### Calculated work function and density of states near the Fermi level of films with (111) faces

The table lists the work function and density of states near the Fermi level of 15 films with (111) faces, calculated with PBEsol in VASP 6.6.1. Crystal structures were relaxed beforehand with PBE.

<table>
<tr><th>crystal</th><th>crystal structure</th><th>film</th><th>work function (eV)</th><th>DOS within 0.2 eV of the Fermi level (states/eV per atom)</th></tr>
<tr><td>Ag(111)</td><td>fcc</td><td>9.6 Å</td><td>4.6</td><td>0.310</td></tr>
<tr><td>Fe(111)</td><td>bcc</td><td>8.2 Å</td><td>3.9</td><td>1.106</td></tr>
<tr><td>TiCo2Si3(111)</td><td>–</td><td>12 Å, Ti at the surface</td><td>3.0</td><td>0.788</td></tr>
<tr><td>Ag3Au(111)</td><td>–</td><td>7 Å, Ag at the surface</td><td>4.8</td><td>0.499</td></tr>
<tr><td>Cu3Pt(111)</td><td>Cu3Au type</td><td>8.6 Å</td><td>5.1</td><td>0.375</td></tr>
<tr><td>Pt(111)</td><td>fcc</td><td>11.5 Å</td><td>5.8</td><td>2.084</td></tr>
<tr><td>Ta9Nb2(111)</td><td>–</td><td>10 Å, Nb at the surface</td><td>3.8</td><td>1.217</td></tr>
<tr><td>Sr2CoH6(111)</td><td>Fm-3m</td><td>17.2 Å</td><td>1.2</td><td>0.204</td></tr>
<tr><td>LuGa3(111)</td><td>Cu3Au type</td><td>12.2 Å</td><td>4.2</td><td>0.405</td></tr>
<tr><td>Zr2Cd3Ir3(111)</td><td>–</td><td>9 Å, Cd at the surface</td><td>4.3</td><td>0.529</td></tr>
<tr><td>Tl2WCl6(111)</td><td>Fm-3m</td><td>17.4 Å</td><td>4.5</td><td>1.225</td></tr>
<tr><td>Fe3Pd(111)</td><td>Cu3Au type</td><td>6.5 Å</td><td>4.8</td><td>1.348</td></tr>
<tr><td>ZrIr3(111)</td><td>–</td><td>9 Å, Ir at the surface</td><td>4.8</td><td>1.131</td></tr>
<tr><td>CoSi2(111)</td><td>fluorite</td><td>12.4 Å</td><td>5.1</td><td>0.527</td></tr>
<tr><td>Ti2Ta9(111)</td><td>–</td><td>10 Å, Ti at the surface</td><td>3.4</td><td>1.433</td></tr>
</table>

Pt(111) has the highest density of states near the Fermi level in the table, 2.084 states/eV per atom. The lowest is that of Sr2CoH6(111), 0.204 states/eV per atom. Sorting by density of states near the Fermi level does not bring the values of work function into any recognizable order. For the 3 members that contain cobalt, the mean density of states near the Fermi level is 0.506 states/eV per atom. For all other members it is 0.972 states/eV per atom.